## Calculated Debye temperature, volume per atom and shear modulus for crystals of space group I4/mmm

Here we give calculated Debye temperature, volume per atom and shear modulus for 11 crystals of space group I4/mmm. All values come from PBEsol runs in the unnamed code.

```
crystal,elastic Debye temperature (K),volume per atom (Å³),shear modulus (GPa)
Hf2TiVN4,613.9,10.36,168.57
CrSi2,858.3,11.61,181.63
Al4Co2AgRu,518.8,12.77,94.54
MoSi2,758.2,13.27,190.68
WSi2,620.2,13.36,200.78
V4Pd5,317.6,13.81,50.39
Nb2Ru,329.9,16.18,60.47
Nb8Ru,329.9,16.95,58.63
TaNb2,261.8,17.56,47.30
ThOs2Ge2,302.5,18.03,79.20
ThGeSe,284.4,23.33,54.80
```

Crystals with a higher shear modulus tend to have a higher Debye temperature as well. Compare WSi2 and CrSi2: WSi2 has the higher shear modulus, 200.78 GPa against 181.63 GPa, yet its Debye temperature of 620.2 K is lower than the 858.3 K found for CrSi2. ThOs2Ge2 is another exception: its shear modulus of 79.20 GPa is higher than the 58.63 GPa of Nb8Ru, yet its Debye temperature of 302.5 K is lower than the 329.9 K of Nb8Ru.